The table lists ionisation energy and minimum direct gap for 9 films with (11-20) faces that contain nitrogen. All values were calculated with PBEsol in VASP.

| crystal | crystal structure | film | ionisation energy (eV) | minimum direct gap (eV) |
|---|---|---|---|---|
| BN(11-20) | wurtzite | 5.1 Å | 6.615 | 3.840 |
| AlGaB2N4(11-20) | P3m1 | 4.3 Å | 5.013 | 1.563 |
| AlBAsN(11-20) | R3m | 6.5 Å | 4.971 | 1.259 |
| GaBSbN(11-20) | P3m1 | 3.4 Å | 4.758 | 1.432 |
| MgTiIn2N4(11-20) | P-6m2 | 7.0 Å | 4.690 | 0.853 |
| ScInN2(11-20) | P3m1 | 7.1 Å | 4.648 | 1.480 |
| Al4PN3(11-20) | P3m1 | 8.2 Å | 4.498 | 0.950 |
| Y2ScInN4(11-20) | R3m | 8.4 Å | 3.364 | 0.800 |
| Ca2HN(11-20) | P-3m1 | 10.4 Å | 2.543 | 1.114 |

Where the minimum direct gap is larger, the ionisation energy is usually higher too. The tendency does not hold for ScInN2(11-20) and AlBAsN(11-20). ScInN2(11-20) has a larger minimum direct gap (1.480 eV vs. 1.259 eV). Its ionisation energy is nonetheless lower (4.648 eV vs. 4.971 eV).